Listed below are 7 crystals of two elements together with their minimum direct gaps. These values were obtained from calculations with WC performed in FLEUR. Structural relaxation had been carried out separately, with PBEsol, prior to these calculations. Values of the mean atomic mass were taken from the chemical formula and did not come from the calculations.

| crystal | minimum direct gap (eV) | mean atomic mass (u) |
|---|---|---|
| RbBr (rock salt) | 4.3 | 82.69 |
| Ta2O5 (Cmmm) | 2.8 | 63.13 |
| CeO2 (fluorite) | 2.1 | 57.37 |
| CdF2 (rutile) | 2.8 | 50.14 |
| TiO2 (P4_2/mnm) | 1.8 | 26.62 |
| Al2O3 (C2/m) | 4.8 | 20.39 |
| SiC (R3m) | 2.9 | 20.05 |

The largest minimum direct gap in the table was found for Al2O3 (4.8 eV), the smallest for TiO2 (1.8 eV). Within this set of crystals, the mean atomic mass and the minimum direct gap showed no clear connection. A similar mean atomic mass did not imply a similar minimum direct gap: Al2O3 and SiC, with 20.39 u and 20.05 u, had a minimum direct gap of 4.8 eV and 2.9 eV respectively.